Crystals that contain antimony: density and formation energy

Each of the 10 crystals that contain antimony in the table was calculated with PET-OMAD-S in UPET, and the columns give the density and formation energy that came out.

<table>
<tr><th>crystal</th><th>density (g/cm³)</th><th>formation energy (eV/atom)</th></tr>
<tr><td>GaBSb2 (R3m)</td><td>5.907</td><td>0.273</td></tr>
<tr><td>In5Sb4As (P4/mmm)</td><td>7.457</td><td>0.083</td></tr>
<tr><td>GaInSbN (Pmm2)</td><td>6.349</td><td>0.074</td></tr>
<tr><td>Al4GaIn5Sb10 (Pm)</td><td>5.157</td><td>-0.083</td></tr>
<tr><td>Al4BiSb2As (I-42m)</td><td>4.699</td><td>-0.117</td></tr>
<tr><td>Al2In3SbN4 (Cm)</td><td>5.968</td><td>-0.234</td></tr>
<tr><td>Al2Ga2SbAs3 (Fmm2)</td><td>4.625</td><td>-0.291</td></tr>
<tr><td>LiSbTe2 (P-3m1)</td><td>5.806</td><td>-0.430</td></tr>
<tr><td>Li9BiSb2 (Immm)</td><td>4.077</td><td>-0.628</td></tr>
<tr><td>Cs8Mg4SbAs3I4 (P1)</td><td>3.911</td><td>-0.858</td></tr>
</table>

The density and the formation energy broadly move together here. Where the density is higher, the formation energy is mostly higher too. Compare GaInSbN with GaBSb2. Although GaInSbN has a higher density (6.349 g/cm³ versus 5.907 g/cm³), its formation energy is lower (0.074 eV/atom versus 0.273 eV/atom). With nearly equal density (5.907 g/cm³ and 5.968 g/cm³), GaBSb2 and Al2In3SbN4 still end up with quite different values of the formation energy, 0.273 eV/atom and -0.234 eV/atom. Calculations of this kind do not tell us whether all of these crystals can actually be made. Some of them exist only on paper.